## Computed product of resistivity and mean free path, formation energy and mean nearest-neighbour distance across crystals that contain tantalum

Here we look at 11 crystals that contain tantalum. Their product of resistivity and mean free path, formation energy and mean nearest-neighbour distance were calculated in VASP 6.6.1 with PBEsol, and the table below shows the results. The mean atomic mass is included for comparison. It follows from the formula rather than from any calculation.

| crystal | resistivity × mean free path (×10⁻¹⁶ Ω m²) | formation energy (eV/atom) | mean atomic mass (u) | mean nearest-neighbour distance (Å) |
|---|---|---|---|---|
| TaAu2 (I4/mmm) | 12.3 | -0.015 | 191.6 | 2.808 |
| Ta5Mo (Cmmm) | 5.8 | -0.054 | 166.8 | 2.786 |
| Ta2CuRu (I4/mmm) | 8.0 | -0.063 | 131.6 | 2.746 |
| Ta2VMo3 (P4/mmm) | 6.7 | -0.144 | 116.8 | 2.713 |
| TiTaAl4 (Amm2) | 13.6 | -0.341 | 56.1 | 2.708 |
| HfTa2C3 (P-3m1) | 10.6 | -0.824 | 96.1 | 2.237 |
| TaWN2 (P-6m2) | 8.5 | -0.806 | 98.2 | 2.194 |
| Ta2Nb2CN (P3m1) | 11.5 | -0.799 | 95.6 | 2.165 |
| Ta3WC2 (P3m1) | 14.6 | -0.521 | 125.1 | 2.156 |
| TaNbRuN3 (Amm2) | 16.9 | -0.724 | 69.5 | 2.149 |
| Ta2VCN2 (Pm) | 17.8 | -0.888 | 75.5 | 2.057 |

Crystals with a larger mean nearest-neighbour distance tend to have a smaller product of resistivity and mean free path. Not every pair follows the trend. Compare TaAu2 and Ta2VMo3: the mean nearest-neighbour distance is 2.808 Å for TaAu2 and 2.713 Å for Ta2VMo3, while the product of resistivity and mean free path is 12.3 ×10⁻¹⁶ Ω m² and 6.7 ×10⁻¹⁶ Ω m², so here the product of resistivity and mean free path is larger for the crystal whose mean nearest-neighbour distance is larger. Compare also TiTaAl4 with TaWN2. Although TiTaAl4 has the larger mean nearest-neighbour distance, 2.708 Å as opposed to 2.194 Å, the product of resistivity and mean free path of TiTaAl4 is larger: 13.6 ×10⁻¹⁶ Ω m² against 8.5 ×10⁻¹⁶ Ω m² for TaWN2. With mean nearest-neighbour distances of 2.165 Å and 2.149 Å, Ta2Nb2CN and TaNbRuN3 are practically alike in this respect, but their products of resistivity and mean free path of 11.5 ×10⁻¹⁶ Ω m² and 16.9 ×10⁻¹⁶ Ω m² are clearly apart. The calculations cannot tell us whether each of these crystals can be made, and a few of them exist only on paper.